The table lists the calculated mean nearest-neighbour distance and band gap of 11 crystals that contain selenium, obtained with WC in ABINIT. Unlike the other columns, the mean atomic mass follows directly from the formula. As is usual for WC, the calculated band gaps are expected to be smaller than measured ones.

| crystal | structure | mean nearest-neighbour distance (Å) | band gap (eV) | mean atomic mass (u) |
|---|---|---|---|---|
| YSe | rock salt | 2.847 | 0.00 | 84 |
| CdSe | NiAs type | 2.831 | 0.00 | 96 |
| ZnHg3TeSe2S | Pm | 2.548 | 0.00 | 123 |
| SrHfSb2Se2 | P4mm | 2.851 | 0.00 | 111 |
| SnSe | rock salt | 2.977 | 0.00 | 99 |
| BeSe | NiAs type | 2.441 | 0.44 | 44 |
| Ag2Se | Pn-3m | 2.428 | 1.39 | 98 |
| Rb2Se | antifluorite | 3.459 | 1.86 | 83 |
| SrSe | rock salt | 3.098 | 2.03 | 83 |
| BeSe | zinc blende | 2.223 | 2.46 | 44 |
| KLiSe | P4/nmm | 2.859 | 2.56 | 42 |

Crystals with a larger band gap tend to have a lower mean atomic mass. One exception is Ag2Se, whose band gap (1.39 eV) is larger than that of YSe (0.00 eV) while its mean atomic mass (98 u) is higher than that of YSe (84 u).